What this table holds is the elastic constant C12 and Young's modulus of 13 crystals that contain germanium. None of it is measured: every value comes from LDA calculations run in VASP 6.6.1.

| crystal | structure | C12 (GPa) | Young's modulus (GPa) |
|---|---|---|---|
| Si3Ge | P-4m2 | 32.18 | 149.0 |
| Mg2Ge | antifluorite | 25.48 | 108.9 |
| ZrGeO4 | I-4m2 | 105.99 | 153.4 |
| NaAlGe | half-Heusler | 22.86 | 89.6 |
| MgCdGe | half-Heusler | 44.64 | 61.8 |
| Si2Ge3C | I-4m2 | 46.95 | 164.3 |
| SiGe | P-6m2 | 48.46 | 139.5 |
| ZnNi2Ge | Heusler | 184.56 | 122.0 |
| SiGe | P3m1 | 50.05 | 139.4 |
| MoSiGe | I4mm | 127.92 | 390.0 |
| GeTe | R3m | 20.21 | 86.1 |
| SiGeS4 | P-4m2 | -1.07 | 50.8 |
| RuGe | CsCl type | 147.39 | 231.6 |

There is a tendency here: where the Young's modulus is higher, the elastic constant C12 is usually higher too. The tendency does not hold for every pair. Si2Ge3C has the higher Young's modulus (164.3 GPa against 122.0 GPa for ZnNi2Ge), yet its elastic constant C12 of 46.95 GPa is lower than that of ZnNi2Ge, at 184.56 GPa.